## Minimum direct gaps of crystals of two elements

VASP calculations at the revTPSS level gave the minimum direct gaps of 9 crystals of two elements shown in the table. The geometries were taken from earlier relaxations with r2SCAN+D3(BJ). The mean atomic mass given in the table is obtained from the formula, not from the calculations.

<table>
<tr><th>crystal</th><th>structure</th><th>minimum direct gap (eV)</th><th>mean atomic mass (u)</th></tr>
<tr><td>P2O3</td><td>Fd-3m</td><td>4.450</td><td>21.99</td></tr>
<tr><td>As2O3</td><td>Fd-3m</td><td>4.333</td><td>39.57</td></tr>
<tr><td>Sb2O3</td><td>Fd-3m</td><td>3.382</td><td>58.30</td></tr>
<tr><td>GeBr4</td><td>P2_1/c</td><td>3.272</td><td>78.45</td></tr>
<tr><td>Bi2O3</td><td>Fd-3m</td><td>2.718</td><td>93.19</td></tr>
<tr><td>BiI3</td><td>R-3</td><td>2.585</td><td>147.42</td></tr>
<tr><td>HgF</td><td>I4/mmm</td><td>2.449</td><td>109.79</td></tr>
<tr><td>AuBr</td><td>P4_2/ncm</td><td>1.691</td><td>138.44</td></tr>
<tr><td>As2Se3</td><td>C2/m</td><td>0.727</td><td>77.35</td></tr>
</table>

For most crystals in the table, a higher mean atomic mass corresponds to a smaller minimum direct gap. One exception is BiI3. Its mean atomic mass is higher than that of As2Se3 (147.42 u against 77.35 u), but its minimum direct gap, 2.585 eV, is larger than that of As2Se3, 0.727 eV. The minimum direct gap is largest for P2O3 (4.450 eV) and smallest for As2Se3 (0.727 eV). Averaged over the 4 crystals that contain oxygen, the minimum direct gap is 3.721 eV, compared with 2.145 eV for the remaining crystals. GeBr4 and As2Se3 differ little in mean atomic mass (78.45 u against 77.35 u) but clearly in minimum direct gap (3.272 eV against 0.727 eV).